Results for films that contain germanium: ionisation energy and band gap

For 9 films that contain germanium, the table gives the ionisation energy and band gap as calculated with optB88-vdW in VASP 6.6.1. Before these calculations, the structures were relaxed with PBE.

| crystal | crystal structure | film | ionisation energy (eV) | band gap (eV) |
|---|---|---|---|---|
| BeGeAs2(11-20) | R3m | 9.7 Å | 5.27 | 0.2 |
| Ge2TeS(010) | Cm | 4.0 Å | 5.20 | 1.0 |
| Si2GeC(100) | Pmn2_1 | 10.0 Å | 5.05 | 0.4 |
| GeSnSe2(11-20) | R3m | 8.2 Å | 5.05 | 0.9 |
| GeSnTeSe(11-20) | R3m | 6.3 Å | 4.97 | 0.6 |
| Si5Ge(11-20) | P3m1 | 7.8 Å, H-capped | 4.97 | 1.3 |
| Si3Ge(100) | P2/m | 19.2 Å, H-capped | 4.88 | 0.8 |
| SiGe(110) | zinc blende | 9.9 Å, H-capped | 4.81 | 1.2 |
| Ge3C(11-20) | P3m1 | 7.3 Å | 4.69 | 0.2 |

The table shows no clear relation between ionisation energy and band gap. Of the crystals in the table, BeGeAs2(11-20) has the highest ionisation energy, 5.27 eV, and Ge3C(11-20) the lowest ionisation energy, 4.69 eV.